Crystals that contain scandium: minimum direct gap, effective electron mass and effective hole mass

Calculated minimum direct gap, effective electron mass and effective hole mass are tabulated for 10 crystals that contain scandium. Calculations were done with PBE in CP2K.

```
crystal               minimum direct gap (eV)  electron mass (mₑ)  hole mass (mₑ)
ScAl3O6 (Pm)                              3.2               0.552            2.37
Sc2Si3N4O3 (P-42_1m)                      2.9               1.157            1.88
ScGa6InN8 (P-42m)                         1.5               0.174            1.63
LaScO3 (P2/m)                             3.1               1.170            1.53
ScAl2BiO6 (P-3m1)                         2.4               0.430            1.18
ScAlInAs3 (Imm2)                          1.0               0.143            0.64
ScNbPb2O6 (Amm2)                          2.7               0.790            0.59
Y3Sc2InN6 (P3m1)                          1.0               0.336            0.57
ScAlIn2N4 (P2/m)                          1.2               0.141            0.46
Sc2GeTe2S2 (I-4m2)                        0.6               0.460            0.26
```

- A tendency is seen: as the minimum direct gap rises, the effective hole mass mostly rises with it.
- The trend is not followed by ScNbPb2O6 and ScGa6InN8. The minimum direct gap of ScNbPb2O6 is larger (2.7 eV, against 1.5 eV for ScGa6InN8), while the effective hole mass of ScNbPb2O6, at 0.59 mₑ, is smaller than the 1.63 mₑ of ScGa6InN8.
- The mean minimum direct gap is 2.9 eV for the 5 crystals that contain oxygen and 1.1 eV for all others.
- The largest minimum direct gap is found for ScAl3O6 (3.2 eV), the smallest for Sc2GeTe2S2 (0.6 eV).